Table of maximum atomic spin moments for crystals of four elements

Listed are 10 crystals of four elements and their maximum atomic spin moments. The calculations used PBEsol and were carried out in GPAW. The structures come from an earlier relaxation with PBE. The mean atomic mass is taken from the formula of each crystal. It is not a result of the calculations.

```
crystal,structure,mean atomic mass (u),max. spin moment of an atom (μB)
Zn2FeRu3Ge2,I4mm,79.38,2.06
Mn2ZnCdSe4,Pm,75.44,4.23
MnHg2ReO6,Fm-3m,73.83,3.54
FeCoNiPd,P31m,69.97,2.89
AlInCo2Cu2,P3m1,64.46,1.51
La2GaFeO6,R-3,49.94,3.91
ZnAl2FeNi2,Pm,48.76,0.77
ScNi2RuO6,R3,35.94,1.43
Fe2CoNiB4,Pm,34.07,0.85
NaFeP2S7,C2,33.20,0.92
```

The maximum atomic spin moment mostly follows the mean atomic mass. A higher mean atomic mass usually comes with a larger maximum atomic spin moment. Not every crystal fits. Zn2FeRu3Ge2 has the higher mean atomic mass (79.38 u, against 49.94 u for La2GaFeO6) but the smaller maximum atomic spin moment (2.06 μB, against 3.91 μB). Likewise, ZnAl2FeNi2 has a higher mean atomic mass than NaFeP2S7 (48.76 u against 33.20 u), while its maximum atomic spin moment is smaller (0.77 μB against 0.92 μB).